Computed degrees of spin polarisation near the Fermi level across crystals that contain germanium

The degrees of spin polarisation near the Fermi level of 7 crystals that contain germanium were computed in VASP 6.6.1 at the AM05 level and are listed here. Of the quantities shown, the mean atomic mass is the one set by the formula alone. Calculations of this kind do not show whether all of these crystals can be made. Some exist only on paper.

| crystal | structure | mean atomic mass (u) | degree of spin polarisation (%) |
|---|---|---|---|
| Mn3Ge | Cu3Au type | 59 | 63 |
| FeGe | P6/mmm | 64 | 59 |
| Mn2CoRuGe2 | P-6m2 | 69 | 2 |
| Mn2CoRhGe2 | P-6m2 | 69 | 17 |
| NiRuGe | P4/nmm | 77 | 17 |
| Mn2CoIrGe2 | P-6m2 | 84 | 10 |
| MnAgPtGe | F-43m | 108 | 2 |

Crystals with a higher degree of spin polarisation near the Fermi level mostly have a lower mean atomic mass. The tendency fails for NiRuGe and Mn2CoRuGe2. Although NiRuGe has the higher degree of spin polarisation near the Fermi level, 17 % against 2 %, its mean atomic mass of 77 u is higher than the 69 u of Mn2CoRuGe2. Averaged over the 3 crystals that contain cobalt, the degree of spin polarisation near the Fermi level is 10 %, against 35 % for the rest.